Debye temperature, formation energy and mean nearest-neighbour distance of crystals that contain lithium

Calculations with PET-OMAD-S in UPET 0.3.1 provided the Debye temperature, formation energy and mean nearest-neighbour distance of the 9 crystals that contain lithium in the table.

| crystal | structure | elastic Debye temperature (K) | formation energy (eV/atom) | mean nearest-neighbour distance (Å) |
|---|---|---|---|---|
| Li3NbTeS3 | R3m | 159.0 | −1.0001 | 2.378 |
| LiZnPTe3Se | P1 | 154.0 | −0.2616 | 2.422 |
| Ca4Li4SbAs2P | Fmm2 | 345.5 | −0.8913 | 2.663 |
| Li2Ga5 | P4/mbm | 253.3 | −0.1877 | 2.683 |
| LiYS2 | R-3m | 370.9 | −1.9240 | 2.692 |
| Li4Mg4Bi3As | P-43m | 256.3 | −0.4995 | 2.789 |
| NaLi3Te2 | Pn-3m | 198.3 | −0.9530 | 2.907 |
| Na3Li3Sb2 | P-6m2 | 236.1 | −0.4805 | 2.920 |
| K3LiI4 | Pm-3m | 135.3 | −1.4603 | 3.408 |

The Debye temperature ranges from 135.3 K for K3LiI4 to 370.9 K for LiYS2. No clear relation between the mean nearest-neighbour distance and the Debye temperature is apparent in this table. Li2Ga5 and LiYS2 have nearly the same mean nearest-neighbour distance (2.683 Å and 2.692 Å) but clearly different values of Debye temperature (253.3 K and 370.9 K).